Computed volume per atom and density of states near the Fermi level for crystals of space group P3m1

For 10 crystals of space group P3m1, the volume per atom and density of states near the Fermi level given below were calculated at the r2SCAN+rVV10 level using VASP 6.6.1. The values of mean atomic mass derive from the composition, not from the calculations.

```json
[
  {"crystal": "MoSnTeSe3", "volume per atom (Å³)": 25.05, "DOS within 0.2 eV of the Fermi level (states/eV per atom)": 0.28, "mean atomic mass (u)": 97},
  {"crystal": "GeTeSe", "volume per atom (Å³)": 24.10, "DOS within 0.2 eV of the Fermi level (states/eV per atom)": 0.50, "mean atomic mass (u)": 93},
  {"crystal": "TaSn2Se4S2", "volume per atom (Å³)": 23.97, "DOS within 0.2 eV of the Fermi level (states/eV per atom)": 0.27, "mean atomic mass (u)": 89},
  {"crystal": "PtWSe4", "volume per atom (Å³)": 21.82, "DOS within 0.2 eV of the Fermi level (states/eV per atom)": 0.18, "mean atomic mass (u)": 116},
  {"crystal": "SiGe5C2", "volume per atom (Å³)": 18.08, "DOS within 0.2 eV of the Fermi level (states/eV per atom)": 0.26, "mean atomic mass (u)": 52},
  {"crystal": "PtTeO", "volume per atom (Å³)": 16.46, "DOS within 0.2 eV of the Fermi level (states/eV per atom)": 0.08, "mean atomic mass (u)": 113},
  {"crystal": "Ga4SbN3", "volume per atom (Å³)": 15.25, "DOS within 0.2 eV of the Fermi level (states/eV per atom)": 0.13, "mean atomic mass (u)": 55},
  {"crystal": "NiPtRuSi6", "volume per atom (Å³)": 14.58, "DOS within 0.2 eV of the Fermi level (states/eV per atom)": 0.24, "mean atomic mass (u)": 58},
  {"crystal": "ZrSi2C3", "volume per atom (Å³)": 11.42, "DOS within 0.2 eV of the Fermi level (states/eV per atom)": 0.29, "mean atomic mass (u)": 31},
  {"crystal": "Ta2V3CN4", "volume per atom (Å³)": 9.62, "DOS within 0.2 eV of the Fermi level (states/eV per atom)": 0.34, "mean atomic mass (u)": 58}
]
```

For these crystals, mean atomic mass and density of states near the Fermi level vary largely independently of one another. Of all entries, the density of states near the Fermi level is highest for GeTeSe, at 0.50 states/eV per atom, and lowest for PtTeO, at 0.08 states/eV per atom. For the 3 crystals that contain platinum, the density of states near the Fermi level averages 0.17 states/eV per atom. The remaining crystals average 0.30 states/eV per atom.